Calculated mean nearest-neighbour distance and surface energy of films that contain lithium

Calculations with PET-MAD-S 1.6+D3(BJ) in UPET 0.3.1 provided the mean nearest-neighbour distance and surface energy of 8 films that contain lithium, which are listed in the table below.

| crystal | crystal structure | film | mean nearest-neighbour distance (Å) | surface energy (J/m²) |
|---|---|---|---|---|
| LiAlO2(001) | P4_12_12 | 9.4 Å | 1.7571 | 2.0 |
| Li5AlO4(010) | Pmmn | 6.4 Å | 1.8000 | 1.4 |
| Li2ZrF6(10-10) | P-31m | 8.6 Å | 1.9296 | 0.5 |
| Li3Zn2SbO6(010) | C2/m | 9.0 Å | 1.9936 | 1.4 |
| LiBr(10-10) | wurtzite | 7.2 Å | 2.4284 | 0.3 |
| CaLiP(10-10) | P-62m | 6.0 Å | 2.6334 | 1.3 |
| LiI(110) | rock salt | 4.2 Å | 2.7045 | 0.3 |
| Li2Te(111) | antifluorite | 11.2 Å | 2.7509 | 0.4 |

Crystals with a larger mean nearest-neighbour distance tend to have a lower surface energy. The trend does not hold for Li2Te(111) and LiBr(10-10). Although the mean nearest-neighbour distance of Li2Te(111) is larger, at 2.7509 Å compared with 2.4284 Å, its surface energy is higher: 0.4 J/m² against 0.3 J/m². Of all entries, Li2Te(111) shows the largest mean nearest-neighbour distance and LiAlO2(001) the smallest, with values of 2.7509 Å and 1.7571 Å.